### Crystals that contain gold: density of states near the Fermi level, volume per atom, maximum zone-centre phonon frequency without LO shift and minimum optical phonon frequency

The following 7 crystals that contain gold were calculated with PBE in GPAW, and the table gives their density of states near the Fermi level, volume per atom, maximum zone-centre phonon frequency without LO shift and minimum optical phonon frequency.

```
crystal     structure  DOS within 0.2 eV of the Fermi level (states/eV per atom)  volume per atom (Å³)  max. phonon at Γ, no LO shift (cm⁻¹)  min. optical phonon at Γ (cm⁻¹)
Al2CoAu       Heusler                                                       0.63                  14.1                                 283.3                           104.76
MnAu2          I4/mmm                                                       0.33                  17.0                                 174.8                           102.64
Hf2Au          I4/mmm                                                       0.36                  20.7                                 163.6                            84.23
YInAu2        Heusler                                                       0.42                  21.4                                 140.0                            67.10
CaInAu2       Heusler                                                       0.38                  22.0                                 186.1                            54.60
NaCdAu2Ge2       Imm2                                                       0.27                  20.9                                 198.9                            35.09
InAuTe2          P3m1                                                       0.23                  34.8                                 159.9                            23.94
```

A higher minimum optical phonon frequency mostly goes with a smaller volume per atom in this set. YInAu2 and NaCdAu2Ge2 do not follow this tendency. YInAu2 has the higher minimum optical phonon frequency (67.10 cm⁻¹ against 35.09 cm⁻¹), but its volume per atom (21.4 Å³) is larger than that of NaCdAu2Ge2 (20.9 Å³).

The volume per atom ranges from 14.1 Å³ for Al2CoAu to 34.8 Å³ for InAuTe2. The mean volume per atom is 26.1 Å³ over the 3 crystals that contain indium and 18.2 Å³ over all other entries.